Calculations with r2SCAN in VASP 6.6.1 gave the maximum gap near the Fermi level and defect formation energy of 10 sulfur vacancies in crystals that contain sulfur, which are listed here.

```
crystal      crystal structure                                                     defect  max. gap near the Fermi level (eV)  defect formation energy (eV)
Na2Cu4S3                  C2/m                  S vacancy (site 3 of 3), cell of 35 atoms                                0.56                           2.9
Zn2Cd3Te3S2                R3m        S vacancy (next to 3 Cd and 1 Zn), cell of 29 atoms                                0.75                           3.2
Cr2CdS4                 spinel                                S vacancy, cell of 27 atoms                                0.92                           3.1
Zn3Be2SeS4                 R3m                  S vacancy (site 4 of 4), cell of 39 atoms                                1.22                           4.0
MgZnCd2S4                 P3m1        S vacancy (next to 3 Cd and 1 Zn), cell of 31 atoms                                1.80                           2.8
Mg2TeS                    P3m1                                S vacancy, cell of 35 atoms                                1.82                           4.7
Ga2TeS2                 I4_1md                                S vacancy, cell of 39 atoms                                1.85                           2.6
MgZnCd2TeS3                 Pm  S vacancy (next to 1 Cd, 2 Mg and 1 Zn), cell of 31 atoms                                1.99                           3.8
Sr4Se3S                  Pm-3m                                S vacancy, cell of 31 atoms                                2.33                           5.3
CsGaS2                    C2/c                                S vacancy, cell of 31 atoms                                2.71                           2.7
```

The maximum gap near the Fermi level and the defect formation energy show no clear relation in this table. At 2.71 eV, the maximum gap near the Fermi level of the S vacancy in CsGaS2 is the largest in the set. That of the S vacancy in Na2Cu4S3, 0.56 eV, is the smallest.